Calculations with EAM in LAMMPS supplied the surface energy and mean nearest-neighbour distance of the 14 films that contain platinum shown in the table.

| crystal | crystal structure | film | surface energy (J/m²) | mean nearest-neighbour distance (Å) |
|---|---|---|---|---|
| FeCo2Pt(010) | C2/m | 6.4 Å | 2.6 | 2.486 |
| Ta8Pt(100) | I4/mmm | 9.6 Å | 2.5 | 2.794 |
| FeCoPt2(110) | Pmmm | 6.6 Å | 2.5 | 2.550 |
| Pd2Pt7(0001) | P-31m | 20.3 Å | 2.4 | 2.732 |
| FePt2Mo(110) | P4/mmm | 5.7 Å | 2.4 | 2.642 |
| CoNiPt2(110) | Pmmm | 8.7 Å | 2.4 | 2.557 |
| Pt2Mo(010) | Immm | 5.9 Å | 2.2 | 2.687 |
| Fe3Pt(111) | Cu3Au type | 6.4 Å | 2.1 | 2.493 |
| Fe3Pd2Pt(110) | P4/mmm | 7.7 Å | 2.0 | 2.585 |
| PdPt(100) | C2/m | 18.2 Å | 1.9 | 2.696 |
| TaPt3(100) | Pmmn | 4.6 Å | 1.8 | 2.656 |
| Al2CoPt2(010) | Imm2 | 5.6 Å | 1.8 | 2.619 |
| MgPd2Pt5(100) | I4/mmm | 7.8 Å | 1.8 | 2.686 |
| Cu4Ag3Pt(11-20) | R3m | 5.4 Å | 1.5 | 2.569 |

No consistent trend connects the surface energy with the mean nearest-neighbour distance in this table. The mean nearest-neighbour distance is largest for Ta8Pt(100), with 2.794 Å, and smallest for FeCo2Pt(010), with 2.486 Å.